## Calculated elastic constant C13, elastic constant C44 and minimum optical phonon frequency of crystals that contain boron

Calculations with UPET at the PET-OMat-S+D3(BJ) level furnish the elastic constant C13, elastic constant C44 and minimum optical phonon frequency of the 9 crystals that contain boron collected in the following table.

| crystal | structure | C13 (GPa) | C44 (GPa) | min. optical phonon at Γ (cm⁻¹) |
|---|---|---|---|---|
| InB5N6 | P-62m | 3.2 | 12.00 | -183.1 |
| YScB2S6 | R-3 | 55.7 | 30.25 | 51.5 |
| In5BN6 | P31m | 91.1 | 63.03 | 94.5 |
| Al2BAsP2 | I-4m2 | 72.1 | 58.41 | 94.8 |
| B4AsP3 | R3m | 40.0 | 132.13 | 134.1 |
| LiBS2 | I-42d | 60.0 | 55.42 | 147.1 |
| AlGa2BN4 | P-42m | 157.9 | 183.66 | 192.3 |
| InBN2 | P-4m2 | 148.0 | 116.31 | 242.8 |
| BN | wurtzite | 32.0 | 329.47 | 459.3 |

At 459.3 cm⁻¹, the minimum optical phonon frequency of BN is the highest in the table, whereas that of InB5N6, at -183.1 cm⁻¹, is the lowest. A higher minimum optical phonon frequency tends to accompany a higher elastic constant C44 in this table. Compare LiBS2 with In5BN6: the minimum optical phonon frequency is higher for LiBS2 (147.1 cm⁻¹, against 94.5 cm⁻¹), whereas the elastic constant C44 is lower (55.42 GPa, against 63.03 GPa).

A negative figure among the phonon frequencies tabulated here should be understood as an imaginary frequency, from which it follows that the structure is not stable in this form.